The table lists density, degree of spin polarisation near the Fermi level, volume per atom and Fermi velocity for 10 crystals that contain platinum. All values were calculated with PBEsol in VASP.

\begin{tabular}{lrrrr}
\hline
crystal & density (g/cm³) & degree of spin polarisation (\%) & volume per atom (Å³) & mean Fermi velocity (×10⁵ m/s) \\
\hline
Ni3Pt (Pmmm) & 13.187 & 68 & 11.68 & 2.30 \\
Co2NiPt (I4/mmm) & 13.200 & 68 & 11.69 & 3.02 \\
Co2NiPt (P3m1) & 12.989 & 60 & 11.88 & 3.54 \\
Co2PtRh (R-3m) & 13.611 & 40 & 12.68 & 3.31 \\
Ni2PdPt (C2/m) & 13.536 & 68 & 12.85 & 2.58 \\
CoCuPt2 (I-4m2) & 16.175 & 48 & 13.16 & 2.64 \\
NiPt2Ru (Heusler) & 16.466 & 18 & 13.86 & 2.63 \\
MnAlPt2 (Heusler) & 13.677 & 19 & 14.33 & 6.23 \\
VPt (CsCl type) & 14.015 & 42 & 14.57 & 3.05 \\
HoPtSb (half-Heusler) & 11.466 & 89 & 23.26 & 0.86 \\
\hline
\end{tabular}

Of these crystals, HoPtSb has the highest degree of spin polarisation near the Fermi level, at 89 %. NiPt2Ru has the lowest degree of spin polarisation near the Fermi level, at 18 %. A higher density goes with a lower degree of spin polarisation near the Fermi level in most cases here. This does not hold for Co2NiPt (I4/mmm) and Co2NiPt (P3m1). Co2NiPt (I4/mmm) has the higher density of the two, 13.200 g/cm³ against 12.989 g/cm³. Its degree of spin polarisation near the Fermi level of 68 % is higher than the 60 % of Co2NiPt (P3m1).